**Lattice parameter c, lattice parameter b and mean nearest-neighbour distance in crystals of space group Pbcn**

What follows is a table of 11 crystals of space group Pbcn. For each, the lattice parameter c, lattice parameter b and mean nearest-neighbour distance come from calculations with PET-OMAD-S, carried out in UPET.

| crystal | c (Å) | b (Å) | mean nearest-neighbour distance (Å) |
|---|---|---|---|
| In2O3 | 5.615 | 5.5269 | 2.15 |
| HfO2 | 5.181 | 5.6917 | 2.02 |
| SnO2 | 5.244 | 5.7472 | 2.04 |
| GeO2 | 4.789 | 5.3425 | 1.87 |
| TiO2 | 4.881 | 5.4891 | 1.86 |
| W2C | 5.187 | 6.0347 | 2.10 |
| V2C | 4.978 | 5.6778 | 1.99 |
| MgH2 | 4.910 | 5.3916 | 1.90 |
| CaCl2 | 6.850 | 7.5693 | 2.71 |
| Mo2C | 5.183 | 5.9985 | 2.09 |
| NbO2 | 5.071 | 5.6234 | 1.98 |

The mean nearest-neighbour distance ranges from 1.86 Å for TiO2 up to 2.71 Å for CaCl2. As a rule of thumb, the lattice parameter c follows the mean nearest-neighbour distance here. A crystal whose mean nearest-neighbour distance is larger mostly has a lattice parameter c that is larger. One exception is GeO2. Its mean nearest-neighbour distance of 1.87 Å is larger than the 1.86 Å of TiO2, but its lattice parameter c, at 4.789 Å, is smaller than that of TiO2, at 4.881 Å.